For 7 crystals that contain magnesium, band gap and Young's modulus were calculated with PBEsol+D3(BJ) using SIESTA 5.4.2 and are tabulated below.

| crystal | band gap (eV) | Young's modulus (GPa) |
|---|---|---|
| MgHg3Se2S2 (R3m) | 0.000 | 28.5 |
| MgZn3O4 (P-43m) | 1.408 | 66.4 |
| MgCd3S4 (P-43m) | 1.766 | 41.2 |
| MgZnSe2 (P6_3mc) | 1.833 | 45.3 |
| SrMgO2 (P4/mmm) | 1.863 | 196.7 |
| SrMg3O4 (Pm-3m) | 2.019 | 224.4 |
| Sr3MgO4 (Pm-3m) | 2.152 | 176.2 |

- At 224.4 GPa, the Young's modulus of SrMg3O4 is the highest Young's modulus in the table. At 28.5 GPa, that of MgHg3Se2S2 is the lowest Young's modulus.
- Crystals with a higher Young's modulus mostly have a larger band gap.
- The trend does not hold for MgZn3O4 and MgCd3S4. MgZn3O4 has the higher Young's modulus, 66.4 GPa against 41.2 GPa, but its band gap is smaller, 1.408 eV against 1.766 eV.
- Mean Young's modulus: 199.1 GPa for the 3 crystals that contain strontium, 45.4 GPa for the rest.